This table collects our PBEsol results for the mean nearest-neighbour distance and formation energy of 16 crystals that contain aluminium. We run all calculations in CP2K.

| crystal | mean nearest-neighbour distance (Å) | formation energy (eV/atom) |
|---|---|---|
| BaAl4 (I4/mmm) | 2.8576 | -0.256 |
| AlSb (Immm) | 2.8540 | 0.052 |
| AlSb (P4/mmm) | 2.7383 | 0.276 |
| NbAl6Mo (Cmmm) | 2.6937 | -0.338 |
| Al5CuPt (Cm) | 2.6018 | -0.341 |
| Al5CuIr (Cm) | 2.5868 | -0.309 |
| AlCuIrRu (P3m1) | 2.5861 | -0.067 |
| AlIn3As3P (R3m) | 2.5437 | -0.254 |
| Al3NiCu2 (P4/mmm) | 2.5243 | -0.359 |
| Al5Ni2Ru3 (P2/m) | 2.5117 | -0.677 |
| AlCu (C2/m) | 2.4590 | -0.231 |
| ScAlN2 (R-3m) | 2.1173 | -1.721 |
| Sc5AlN6 (P31m) | 2.0544 | -1.841 |
| Al2Ga2PN3 (Pm) | 1.9738 | -0.697 |
| MgZnAl4O8 (F-43m) | 1.9320 | -2.827 |
| AlSi2O6 (C222) | 1.6302 | -2.501 |

AlSi2O6 gives the smallest mean nearest-neighbour distance we find in this table, 1.6302 Å, while BaAl4 gives the largest mean nearest-neighbour distance, 2.8576 Å. We see mean nearest-neighbour distance and formation energy move together in most rows: a crystal with a larger mean nearest-neighbour distance usually has a higher formation energy. Al5CuPt and AlCu go against this tendency. The mean nearest-neighbour distance of Al5CuPt is larger (2.6018 Å against 2.4590 Å), yet its formation energy is lower (-0.341 eV/atom against -0.231 eV/atom).